Crystals with the rock-salt structure and their elastic constant C12, elastic constant C11 and lattice parameter a

We calculated the elastic constant C12, elastic constant C11 and lattice parameter a of 10 crystals with the rock-salt structure with r2SCAN, using VASP, and collected the results in the table.

| crystal | C12 (GPa) | C11 (GPa) | a (Å) |
|---|---|---|---|
| NaI | 6.64 | 33.0 | 6.44 |
| ThTe | 19.62 | 218.0 | 6.32 |
| LaAs | 25.47 | 158.4 | 6.20 |
| YAs | 27.29 | 189.5 | 5.83 |
| HgSe | 55.80 | 88.2 | 5.75 |
| MgSe | 37.66 | 126.0 | 5.46 |
| ThC | 93.84 | 229.9 | 5.36 |
| LiCl | 22.40 | 64.6 | 5.09 |
| HfB | 64.28 | 408.8 | 4.82 |
| SiC | 177.50 | 433.8 | 4.03 |

Compare the lattice parameter a and elastic constant C12 columns: a larger lattice parameter a tends to go with a lower elastic constant C12. One pair that goes against it is HgSe (lattice parameter a 5.75 Å, elastic constant C12 55.80 GPa) and LiCl (lattice parameter a 5.09 Å, elastic constant C12 22.40 GPa). HgSe has the larger lattice parameter a, yet its elastic constant C12 is higher. The largest lattice parameter a in the table belongs to NaI (6.44 Å), the smallest to SiC (4.03 Å).